Below are the Poisson's ratio and band gap of 6 crystals of four elements. They were calculated, not measured. The method was PBE+D3(BJ), and the program was CP2K 2026.2.

| crystal | structure | Poisson's ratio | band gap (eV) |
|---|---|---|---|
| AlGaIn2Sb4 | R3m | 0.280 | 0.000 |
| GaInSbAs | R3m | 0.297 | 0.000 |
| GaInSbP | Pmm2 | 0.279 | 0.000 |
| AlInSbAs | Pmm2 | 0.280 | 0.186 |
| Cd4TeSeS2 | Pm | 0.378 | 0.262 |
| CsRbGeF6 | F-43m | 0.327 | 5.965 |

The table shows a tendency. A larger band gap usually comes with a higher Poisson's ratio. AlInSbAs does not fit this pattern when set beside GaInSbAs. Its band gap is larger, 0.186 eV against 0.000 eV. Its Poisson's ratio is lower, 0.280 against 0.297. The mean band gap is 0.000 eV for the 3 crystals that contain gallium. For the rest it is 2.138 eV.